### Densities of states near the Fermi level for a set of crystals of three elements

We report the densities of states near the Fermi level of 18 crystals of three elements. The values were obtained from PBE calculations in SIESTA. The crystal structures had been relaxed beforehand with a different method, PBEsol. Unlike the other columns, the mean atomic mass was not calculated but taken from the formula.

```
crystal,structure,mean atomic mass (u),DOS within 0.2 eV of the Fermi level (states/eV per atom)
Zr3CN,R3c,60,0.737
TiBiO3,R3m,61,0.607
RuBiO3,R3c,72,0.598
VGe2Sn,Pmm2,79,0.593
Ni2CuSn,Ama2,75,0.591
NiPtW,Imm2,146,0.582
Al6CoRu3,P3m1,52,0.506
Ta2VC3,Immm,75,0.425
ZrTi2N3,P-3m1,38,0.357
Ni4Si3Ge,R3,49,0.338
CuPtGe2,Pnnm,101,0.331
RuMoSi4,P4/mmm,52,0.317
Al2RhOs,Heusler,87,0.307
Zr2HfN3,I4/mmm,67,0.301
CuAg2Sn,Pmn2_1,99,0.265
Si2GeC,Pmn2_1,35,0.169
In3AsN2,Imm2,75,0.089
B4AsN3,Pmm2,20,0.037
```

In this table, the mean atomic mass and the density of states near the Fermi level show no clear relation. Zr3CN shows the highest density of states near the Fermi level, 0.737 states/eV per atom. At the other end, B4AsN3 has the lowest density of states near the Fermi level, 0.037 states/eV per atom.